Calculated formation energy and density for crystals of three elements

For each of 18 crystals of three elements, the following table gives the formation energy and density as calculated with PET-OMAD-S in UPET.

| crystal | formation energy (eV/atom) | density (g/cm³) |
|---|---|---|
| NaLuC4 (Cm) | 0.41 | 4.60 |
| Si3Ge2C (I-4m2) | 0.24 | 3.95 |
| In3AsN2 (I-4m2) | 0.07 | 6.47 |
| Ta3Al2W3 (R32) | -0.10 | 14.82 |
| Al2BiP (R3m) | -0.11 | 4.78 |
| ZnGeAs2 (I-42d) | -0.13 | 5.33 |
| SrAl2H2 (P-3m1) | -0.33 | 2.99 |
| Li2AgBi (Heusler) | -0.35 | 7.63 |
| Al4RuMo (Cmmm) | -0.37 | 5.88 |
| MgSiP2 (Pna2_1) | -0.41 | 2.28 |
| WMoN2 (Imm2) | -0.42 | 12.79 |
| GaInS2 (P4/mmm) | -0.43 | 5.18 |
| CaPb3Te4 (Pm-3m) | -0.69 | 7.37 |
| Rh2SiGe (Pmc2_1) | -0.73 | 9.01 |
| Ba5As3H (P6_3/mcm) | -1.01 | 5.38 |
| KNa7Se4 (P-43m) | -1.03 | 2.60 |
| GaAlN2 (F-43m) | -1.04 | 4.73 |
| Sr6GaAs5 (P6_3/mcm) | -1.04 | 4.03 |

The lowest density is found for MgSiP2 (2.28 g/cm³), the highest density for Ta3Al2W3 (14.82 g/cm³). For these entries, knowing the density does not allow the formation energy to be judged in any clear way. A similar density does not guarantee a similar formation energy: ZnGeAs2 and Ba5As3H have 5.33 g/cm³ and 5.38 g/cm³, respectively, but -0.13 eV/atom and -1.01 eV/atom.